## Computed density and volume per atom of crystals of space group R3m

For 14 crystals of space group R3m, density and volume per atom were calculated with MACE-MPA-0 in MACE 0.3.16 and are given in the table. Mean atomic masses were taken from the formulas and were not a result of the calculations.

```
crystal     density (g/cm³)  mean atomic mass (u)  volume per atom (Å³)
TiV2Si2C5              3.84                 26.60                 11.51
Ta4C3                 14.69                108.55                 12.27
CrInFeO4               5.41                 40.95                 12.57
TaNb2Co8Mo            10.24                 77.85                 12.62
Mg2Zn2SnO5             4.65                 37.81                 13.50
Be4CdSe2S3             3.74                 40.26                 17.86
Al3Ga2AsP4             3.28                 41.92                 21.25
Zn5Se2S3               4.47                 58.10                 21.58
Al6GaAs6P              3.67                 50.87                 23.02
Al2SbAs                3.95                 62.66                 26.35
CdSnPb2Se4             7.17                120.18                 27.81
Ga2BiAs                6.17                105.84                 28.51
Hg2AsCl                6.71                127.89                 31.63
GePb                   7.20                139.91                 32.26
```

A tendency showed between density and mean atomic mass: the two mostly rose together. The comparison of Mg2Zn2SnO5 with Al6GaAs6P ran the other way. With 4.65 g/cm³ against 3.67 g/cm³, Mg2Zn2SnO5 had the higher density, yet its mean atomic mass of 37.81 u was lower than the 50.87 u of Al6GaAs6P. Even though its atoms were heavier, Al6GaAs6P was less dense than Mg2Zn2SnO5. The reason was the larger volume per atom of Al6GaAs6P, 23.02 Å³ compared with 13.50 Å³, since density equals mean atomic mass over volume per atom.